For 8 point defects in crystals that contain niobium, maximum atomic spin moment, distance to the site's neighbours and gap between filled and empty levels were computed. The method was r2SCAN, and the program was VASP. The table shows the results.

| crystal | crystal structure | defect | max. spin moment of an atom (μB) | mean distance to neighbours (Å) | gap between filled and empty levels (eV) |
|---|---|---|---|---|---|
| NbAlO4 | C2/m | Hf-doped, cell of 36 atoms | 0.62 | 2.06 | 0.9 |
| Rb3NbO8 | I-42m | N-doped, cell of 24 atoms | 0.50 | 1.38 | 2.1 |
| Li3NbS4 | P-43m | 12.5% As | 0.33 | 2.70 | 0.0 |
| LiNbO3 | R3c | Pd-doped, cell of 40 atoms | 0.25 | 1.99 | 0.0 |
| YNbO4 | C2/c | Ti-doped, cell of 24 atoms | 0.21 | 1.87 | 0.0 |
| NbInO4 | P2/c | Ti-doped, cell of 24 atoms | 0.15 | 1.98 | 0.0 |
| Sc2TaNbO8 | P2 | Cd-doped, cell of 24 atoms | 0.14 | 2.25 | 0.0 |
| LaNbO4 | I4_1/a | Ca-doped, cell of 24 atoms | 0.09 | 2.49 | 0.0 |

Where the maximum atomic spin moment is larger, the gap between filled and empty levels is mostly larger too. Hf-doped NbAlO4 and N-doped Rb3NbO8 break the trend. The maximum atomic spin moment is larger for Hf-doped NbAlO4 (0.62 μB) than for N-doped Rb3NbO8 (0.50 μB). The gap between filled and empty levels is smaller for Hf-doped NbAlO4 (0.9 eV) than for N-doped Rb3NbO8 (2.1 eV). The maximum atomic spin moment is largest for Hf-doped NbAlO4 (0.62 μB) and smallest for Ca-doped LaNbO4 (0.09 μB).